**Mean nearest-neighbour distance and band gap across crystals that contain aluminium**

The table below lists the mean nearest-neighbour distance and band gap of 8 crystals that contain aluminium, all calculated with r2SCAN in VASP.

| crystal | mean nearest-neighbour distance (Å) | band gap (eV) |
|---|---|---|
| Y2AlBN4 (Cm) | 1.772 | 2.166 |
| AlAs (P4_2/mnm) | 2.440 | 1.784 |
| AlAgTeS (I2_12_12_1) | 2.450 | 1.474 |
| Al4Cd2S7O (R3m) | 2.295 | 1.383 |
| AlGaIn2As2P2 (Fmm2) | 2.455 | 1.183 |
| AlInSbP (P-4m2) | 2.550 | 0.534 |
| AlMo3 (Pm-3n) | 2.548 | 0.000 |
| Al8Ni5Cu2Ir (Cmmm) | 2.497 | 0.000 |

- On the whole, the band gap runs against the mean nearest-neighbour distance: where the mean nearest-neighbour distance is larger, the band gap tends to be smaller.
- One exception to this is AlInSbP, which has a larger mean nearest-neighbour distance than Al8Ni5Cu2Ir (2.550 Å against 2.497 Å), yet its band gap of 0.534 eV is larger than the 0.000 eV of Al8Ni5Cu2Ir.
- The mean nearest-neighbour distance ranges from 1.772 Å for Y2AlBN4 up to 2.550 Å for AlInSbP.